## The density and volume per atom of crystals of two elements

In this example, GPAW and PBEsol were used to calculate the density and volume per atom for 9 crystals of two elements, and the results are collected in the table below. Keep in mind that the mean atomic mass needs no calculation of this kind, since the formula already fixes it.

\begin{tabular}{lrrr}
\hline
crystal & density (g/cm³) & mean atomic mass (u) & volume per atom (Å³) \\
\hline
MgSi (P4/mmm) & 2.57 & 26 & 16.9 \\
ZnS2 (Pa-3) & 4.22 & 43 & 17.0 \\
GaF (zinc blende) & 3.59 & 44 & 20.5 \\
KI (rock salt) & 3.21 & 83 & 42.9 \\
TiAu (P4/nmm) & 12.30 & 122 & 16.5 \\
SnTe (rock salt) & 6.63 & 123 & 30.8 \\
HgI2 (Cmc2\_1) & 6.17 & 151 & 40.7 \\
AgPt3 (Cu3Au type) & 18.82 & 173 & 15.3 \\
Ta3W (Fm-3m) & 17.66 & 182 & 17.1 \\
\hline
\end{tabular}

- Looking down the column, AgPt3 has the highest density in the table (18.82 g/cm³), while MgSi has the lowest (2.57 g/cm³).
- One trend stands out: when the density is higher, the mean atomic mass is in most cases higher too.
- Exceptions do occur, such as ZnS2 compared with KI. With 4.22 g/cm³ against 3.21 g/cm³, ZnS2 has the higher density, but its mean atomic mass (43 u) is lower than that of KI (83 u).
- The atoms of KI are heavier, yet KI is the less dense of the two. The reason is that they take up more room: 42.9 Å³ per atom against 17.0 Å³ for ZnS2. Density is mean atomic mass divided by volume per atom, so the extra volume more than makes up for the extra mass.
- Likewise, comparing TiAu and HgI2 shows that the tendency does not always hold. The density is higher for TiAu (12.30 g/cm³) than for HgI2 (6.17 g/cm³), but the mean atomic mass is lower for TiAu (122 u) than for HgI2 (151 u).
- Since density is mean atomic mass divided by volume per atom, heavier atoms can be outweighed by a larger volume. That is what happens for HgI2: its volume per atom is 40.7 Å³, against 16.5 Å³ for TiAu, so it ends up less dense despite its heavier atoms.